We calculated the Young's modulus, band gap and formation energy of 10 crystals of space group C2 with r2SCAN in the unnamed plane-wave code, and the results are listed below. The mean atomic mass is not a result of the calculations. It follows directly from the formula.

| crystal | Young's modulus (GPa) | band gap (eV) | formation energy (eV/atom) | mean atomic mass (u) |
|---|---|---|---|---|
| In2Ag2SeS3 | 40.11 | 0.723 | −0.58 | 77.57 |
| Li2In4Bi2Se3S | 40.39 | 0.000 | −0.67 | 96.67 |
| MgGa2Te2Se2 | 47.75 | 1.991 | −0.76 | 82.41 |
| In2Cu2Te3S | 60.53 | 0.400 | −0.42 | 96.45 |
| In2Cu2Se3S | 64.99 | 0.146 | −0.58 | 78.21 |
| In2Cu2SeS3 | 70.08 | 0.289 | −0.63 | 66.49 |
| Zn2Ge2Sb3P | 89.78 | 0.430 | −0.08 | 84.03 |
| Ga4Cu2P2Se3S | 101.56 | 0.628 | −0.57 | 61.41 |
| Zn2Ge2SbP3 | 117.26 | 1.005 | −0.19 | 61.34 |
| Zn3SiGe2P6 | 139.11 | 0.651 | −0.29 | 46.28 |

The Young's modulus ranges from 40.11 GPa for In2Ag2SeS3 up to 139.11 GPa for Zn3SiGe2P6. On the whole, crystals with a higher Young's modulus have a lower mean atomic mass, though not every pair follows this. Not all crystals follow this pattern. The Young's modulus is higher for In2Cu2Te3S (60.53 GPa) than for In2Ag2SeS3 (40.11 GPa), whereas the mean atomic mass of In2Cu2Te3S (96.45 u) is higher than that of In2Ag2SeS3 (77.57 u). If we split the table, the 4 crystals that contain phosphorus come to a mean Young's modulus of 111.93 GPa, against 53.98 GPa for all others.